We calculate the density, shear modulus, longitudinal speed of sound and volume per atom of 13 crystals of space group Cm with PET-MAD-S 1.6, using UPET 0.3.1, and collect the results in the table below.

<table>
<tr><th>crystal</th><th>density (g/cm³)</th><th>shear modulus (GPa)</th><th>longitudinal speed of sound (km/s)</th><th>volume per atom (Å³)</th></tr>
<tr><td>Cd3HgPb2Te4Se2</td><td>6.68</td><td>11.9</td><td>2.651</td><td>33.6</td></tr>
<tr><td>Hg4Se3S</td><td>7.70</td><td>13.6</td><td>2.928</td><td>28.9</td></tr>
<tr><td>CaMg2CdS4</td><td>2.70</td><td>13.8</td><td>5.145</td><td>25.3</td></tr>
<tr><td>Al2GaAu3Te6</td><td>6.66</td><td>14.5</td><td>3.194</td><td>30.7</td></tr>
<tr><td>Cu5TeS4</td><td>5.14</td><td>19.0</td><td>4.634</td><td>18.5</td></tr>
<tr><td>Zn3CdTeSeS2</td><td>5.02</td><td>23.9</td><td>4.225</td><td>23.9</td></tr>
<tr><td>Cu2GeS3</td><td>4.43</td><td>24.8</td><td>4.891</td><td>18.5</td></tr>
<tr><td>In3BAs2P2</td><td>5.16</td><td>27.8</td><td>4.545</td><td>22.8</td></tr>
<tr><td>AlGa2SbN2</td><td>5.72</td><td>58.7</td><td>5.699</td><td>15.3</td></tr>
<tr><td>Zr3Hf2TiN6</td><td>9.10</td><td>134.2</td><td>6.585</td><td>11.6</td></tr>
<tr><td>Sc6AlInN8</td><td>4.90</td><td>151.7</td><td>9.073</td><td>11.1</td></tr>
<tr><td>HfSi3Ge2N8</td><td>6.38</td><td>178.5</td><td>8.770</td><td>9.7</td></tr>
<tr><td>ZrTaNb4N6</td><td>9.03</td><td>205.7</td><td>7.635</td><td>11.2</td></tr>
</table>

With 205.7 GPa, ZrTaNb4N6 tops the table in shear modulus, and Cd3HgPb2Te4Se2 comes last with 11.9 GPa. The data show a broad trend in which the volume per atom is smaller where the shear modulus is higher.

In3BAs2P2 departs from this trend: its shear modulus is higher than that of Cu5TeS4 (27.8 GPa against 19.0 GPa), yet its volume per atom is larger (22.8 Å³ against 18.5 Å³). Separating the 5 crystals that contain nitrogen from the rest gives mean values of shear modulus of 145.8 GPa and 18.7 GPa, respectively.